**Minimum direct gaps: crystals that contain beryllium**

We calculated the minimum direct gaps of 13 crystals that contain beryllium with LDA, using GPAW. The table collects the results. Structure relaxation was done separately, with PBE. Mean atomic mass is given for reference. It is determined by the formula, not computed.

| crystal | mean atomic mass (u) | minimum direct gap (eV) |
|---|---|---|
| BeCd2Se2S (I-4m2) | 71 | 0.95 |
| BeO (wurtzite) | 13 | 7.32 |
| MgBeCd2Te4 (Cm) | 96 | 1.07 |
| CsBe2BO3F2 (R32) | 28 | 5.68 |
| LiBeP (P4/nmm) | 16 | 1.54 |
| KBe2BO3F2 (R32) | 17 | 5.69 |
| BeCdHgTe3 (P3m1) | 117 | 0.23 |
| ZnBe3O4 (Amm2) | 20 | 3.46 |
| ZnBeO2 (P3m1) | 27 | 2.12 |
| ZnBe3TeSe2S (Cm) | 51 | 1.71 |
| Be3HgS4 (P3m1) | 44 | 0.84 |
| RbBe2BO3F2 (R32) | 22 | 5.59 |
| ZnBe3Se3S (R3m) | 45 | 2.49 |

The minimum direct gap ranges from 0.23 eV for BeCdHgTe3 up to 7.32 eV for BeO. Crystals with a larger minimum direct gap mostly have a lower mean atomic mass. Compare CsBe2BO3F2 and LiBeP. The minimum direct gap of CsBe2BO3F2 is larger, 5.68 eV against 1.54 eV, but its mean atomic mass is higher: 28 u against 16 u.